Crystals that contain cadmium: formation energy and mean nearest-neighbour distance

The calculations cover 15 crystals that contain cadmium. They were run with PET-MAD-S 1.6+D3(BJ) in UPET 0.3.1. The table collects the resulting formation energy and mean nearest-neighbour distance. The mean atomic mass is not a calculated result. It follows directly from the formula.

| crystal | mean atomic mass (u) | formation energy (eV/atom) | mean nearest-neighbour distance (Å) |
|---|---|---|---|
| CdAg2GeTe4 (I-42m) | 114 | −0.1835 | 2.681 |
| Cd2CuAg3Ge2Te8 (C2) | 111 | −0.1863 | 2.648 |
| CdHgTeSe (Pmm2) | 130 | −0.4187 | 2.708 |
| CdCu2SnSe4 (I-42m) | 84 | −0.4342 | 2.457 |
| Zn2CdHgTe4 (R3m) | 119 | −0.4460 | 2.695 |
| Cd5Hg2Te6Se (Imm2) | 129 | −0.4649 | 2.771 |
| ZnCd2Te3 (Imm2) | 112 | −0.5464 | 2.694 |
| CdHgS2 (P-4m2) | 94 | −0.5591 | 2.539 |
| Cd8Te3Se5 (Cm) | 105 | −0.6548 | 2.679 |
| Cd2SeS (Pmn2_1) | 84 | −0.7944 | 2.559 |
| Zn2Cd2SeS3 (R3m) | 66 | −0.8850 | 2.422 |
| Mg2Cd4TeS5 (P3m1) | 66 | −1.0282 | 2.509 |
| Mg2CdHgI8 (Pm) | 115 | −1.0890 | 2.757 |
| Cd3Br5Cl (Cm) | 86 | −1.2699 | 2.724 |
| Mg3CdS4 (Cm) | 39 | −1.5105 | 2.449 |

Crystals with a higher mean atomic mass mostly have a larger mean nearest-neighbour distance as well. This is a tendency, not a strict rule. One exception is CdAg2GeTe4 against Cd3Br5Cl. CdAg2GeTe4 has the higher mean atomic mass (114 u against 86 u). Yet its mean nearest-neighbour distance is smaller: 2.681 Å against 2.724 Å. We see the same break with CdHgTeSe and Mg2CdHgI8. For CdHgTeSe, the mean atomic mass is 130 u. For Mg2CdHgI8, it is 115 u. So CdHgTeSe has the higher mean atomic mass of the two. Still, its mean nearest-neighbour distance is smaller: 2.708 Å for CdHgTeSe and 2.757 Å for Mg2CdHgI8. The mean nearest-neighbour distance is largest for Cd5Hg2Te6Se (2.771 Å). It is smallest for Zn2Cd2SeS3 (2.422 Å).